# Calculated change in volume per atom, substitution energy and distance to the site's neighbours of point defects in crystals that contain bismuth

The table below lists the change in volume per atom, substitution energy and distance to the site's neighbours of 8 point defects in crystals that contain bismuth, all calculated with PET-MAD-S 1.6 in UPET 0.3.1.

```
crystal	crystal structure	defect	change in volume (%)	substitution energy (eV)	mean distance to neighbours (Å)
CsBi2	cubic Laves	Mg-doped, cell of 24 atoms	1.1	0.03	3.174
SrAg4BiSb	R3m	Cd-doped, cell of 28 atoms	0.8	0.04	3.204
NaBi	P4/mmm	Ge-doped, cell of 32 atoms	0.6	0.69	3.404
Bi	R-3m	Pb-doped, cell of 32 atoms	-0.3	0.16	3.335
Ga3BiAs2	Cm	Zn-doped, cell of 24 atoms	-0.7	0.16	2.535
Bi2SbSe3	P-3m1	Ge-doped, cell of 24 atoms	-0.9	-0.11	2.851
Ga4BiSb3	P-4m2	S-doped, cell of 32 atoms	-1.0	0.01	2.584
RuBiO3	R3c	Sn-doped, cell of 30 atoms	-1.3	-0.29	2.201
```

A higher substitution energy mostly goes together with a larger distance to the site's neighbours in this table, although some crystals depart from this. Compare Zn-doped Ga3BiAs2 with Mg-doped CsBi2. The substitution energy is 0.16 eV for Zn-doped Ga3BiAs2 and 0.03 eV for Mg-doped CsBi2, so that of Zn-doped Ga3BiAs2 is higher. Even so, the distance to the site's neighbours of Zn-doped Ga3BiAs2, 2.535 Å, is smaller than that of Mg-doped CsBi2, 3.174 Å. Of all the crystals in the table, Ge-doped NaBi has the highest substitution energy, 0.69 eV, and Sn-doped RuBiO3 the lowest, -0.29 eV. The defect energies assume neutral defects, with atoms exchanged with the pure elements.